### Maximum shift of a host atom and maximum atomic spin moment across point defects in crystals that contain oxygen

The table lists the maximum shift of a host atom and maximum atomic spin moment of 14 point defects in crystals that contain oxygen, which we calculate with PBE in VASP 6.6.1.

\begin{tabular}{lrrrr}
\hline
crystal & crystal structure & defect & max. shift of a host atom (Å) & max. spin moment of an atom (μB) \\
\hline
MnO & R-3m & Li interstitial, cell of 29 atoms & 0.44 & 4.296 \\
CaH2O2 & – & Ca vacancy, sheet, cell of 34 atoms & 1.11 & 0.243 \\
K6Si2O7 & P2\_1/c & K vacancy (site 2 of 3), cell of 29 atoms & 0.47 & 0.117 \\
ScAlO3 & R3c & Sc vacancy, cell of 39 atoms & 0.22 & 0.399 \\
YTaO4 & P2/c & Ta-on-Y antisite, cell of 24 atoms & 0.34 & 0.903 \\
NiN2O6 & Pa-3 & O vacancy, cell of 35 atoms & 0.15 & 1.584 \\
NaTiO2 & R-3m & Ti-on-Na antisite, cell of 28 atoms & 0.14 & 0.491 \\
Al2SiO5 & P-1 & Al vacancy (site 3 of 4), cell of 31 atoms & 0.21 & 0.425 \\
ZrHf2MoO8 & Amm2 & O vacancy (site 4 of 6), cell of 23 atoms & 0.87 & 2.495 \\
BaTiO3 & R3m & Ba vacancy, +1.2\% biaxial strain in the (0001) plane, cell of 34 atoms & 0.09 & 0.116 \\
Cu4O3 & I4\_1/amd & Cu vacancy (2-fold site), cell of 27 atoms & 0.15 & 0.414 \\
BeCo2O3 & Imm2 & Be vacancy, cell of 29 atoms & 0.36 & 2.266 \\
AlInO3 & P6\_3/mmc & Al vacancy, cell of 29 atoms & 0.28 & 0.477 \\
ZrTi2Pb3O9 & Pmm2 & Zr-on-Pb antisite (site 1 of 2), cell of 30 atoms & 0.75 & 0.350 \\
\hline
\end{tabular}

We find no clear connection between the maximum shift of a host atom and the maximum atomic spin moment of these crystals. The Ca vacancy in CaH2O2 has the largest maximum shift of a host atom in the table (1.11 Å), and the Ba vacancy in BaTiO3 has the smallest maximum shift of a host atom (0.09 Å).